### Calculated minimum direct gap, electron affinity and ionisation energy for films that contain indium

The following table gives minimum direct gap, electron affinity and ionisation energy for 11 films that contain indium, as calculated by GPAW at the WC level. Before the property calculations, each structure was relaxed with PBE.

| crystal | crystal structure | film | minimum direct gap (eV) | electron affinity (eV) | ionisation energy (eV) |
|---|---|---|---|---|---|
| InAs(110) | zinc blende | 6.6 Å | 0.81 | 4.45 | 4.9 |
| In2CS(11-20) | R3m | 5.8 Å | 0.37 | 4.35 | 4.7 |
| InSb(110) | zinc blende | 11.7 Å | 0.47 | 4.09 | 4.6 |
| Al2InSb2As(11-20) | P3m1 | 8.7 Å | 1.17 | 4.05 | 4.9 |
| Ga4InAs5(100) | Imm2 | 4.1 Å | 1.60 | 3.76 | 5.3 |
| In2PN(11-20) | P3m1 | 3.9 Å | 1.77 | 3.62 | 5.3 |
| GaInSbAs(11-20) | R3m | 4.4 Å | 1.51 | 3.64 | 5.0 |
| AlInBiSb(11-20) | R3m | 9.2 Å | 0.73 | 3.92 | 4.6 |
| GaIn2SbP2(11-20) | P3m1 | 8.5 Å | 0.90 | 4.00 | 4.9 |
| AlGaInP3(11-20) | P3m1 | 6.0 Å | 0.71 | 4.89 | 5.5 |
| Ga3In2P5(100) | Imm2 | 4.0 Å | 1.89 | 3.65 | 5.5 |

In most cases, the larger the electron affinity, the smaller the minimum direct gap. InAs(110) and InSb(110) do not follow this tendency. The electron affinity of InAs(110) is larger (4.45 eV vs. 4.09 eV), yet its minimum direct gap is larger than that of InSb(110) (0.81 eV vs. 0.47 eV). Likewise, Al2InSb2As(11-20) (electron affinity 4.05 eV, minimum direct gap 1.17 eV) and AlInBiSb(11-20) (electron affinity 3.92 eV, minimum direct gap 0.73 eV) do not follow the tendency: Al2InSb2As(11-20) has the larger electron affinity, but its minimum direct gap is larger.